Table 1 gives calculated values of net spin moment per atom and band gap on the k-point mesh for 17 crystals of four elements. The calculations used r2SCAN and were run in VASP. Before these calculations, all structures had been relaxed with PBE+U. Gaps under 0.1 eV are given as zero. Mean atomic masses are fixed by the composition. They do not depend on the calculations.

```
crystal      structure  net moment per atom (μB)  mean atomic mass (u)  gap on the k-point mesh (eV)
Na2Mn3InO8        R-3m                      0.71                 32.40                          0.00
Cr2NiAg3O6        C2/m                      0.58                 48.52                          0.00
KMnAg2O3          Pnma                      0.57                 51.11                          0.00
Ba2MnCu2O5        Cmmm                      0.48                 53.67                          0.00
Sr6FeIr2O12       C2/m                      0.38                 55.14                          0.00
Ca3CrNiO6         C2/c                      0.36                 29.72                          0.20
Mg6MnZnO8       P4/mmm                      0.31                 24.63                          0.65
VInCu2F7          Imma                      0.25                 38.71                          0.00
Ba3VAlO6          C2/c                      0.18                 53.26                          0.71
CaCo2B2O7          R3c                      0.06                 24.30                          0.00
CsFePO4         Pna2_1                      0.00                 40.53                          1.03
Ca2V2O6F            P1                      0.00                 27.00                          0.36
Rb2Na4Ni2O5   P4_2/mnm                      0.00                 35.41                          0.96
RbNiPtF5          Imma                      0.00                 54.28                          0.77
VAlAg2O4          Imma                      0.00                 44.71                          0.68
RbSrVO3           Cmce                      0.00                 45.34                          1.31
VFeReO6         P4_2nm                      0.00                 43.22                          0.00
```

Where the net spin moment per atom is larger, the band gap on the k-point mesh is usually smaller. One exception concerns Mg6MnZnO8 and VFeReO6. Of the two, Mg6MnZnO8 has the larger net spin moment per atom, at 0.31 μB compared with 0.00 μB. Its band gap on the k-point mesh of 0.65 eV is nevertheless larger than the 0.00 eV found for VFeReO6. A further exception is Ca3CrNiO6, which has a larger net spin moment per atom than CaCo2B2O7 (0.36 μB against 0.06 μB). Its band gap on the k-point mesh, however, is larger, at 0.20 eV against 0.00 eV. The 4 crystals that contain manganese have a mean net spin moment per atom of 0.52 μB. The remaining crystals average 0.14 μB.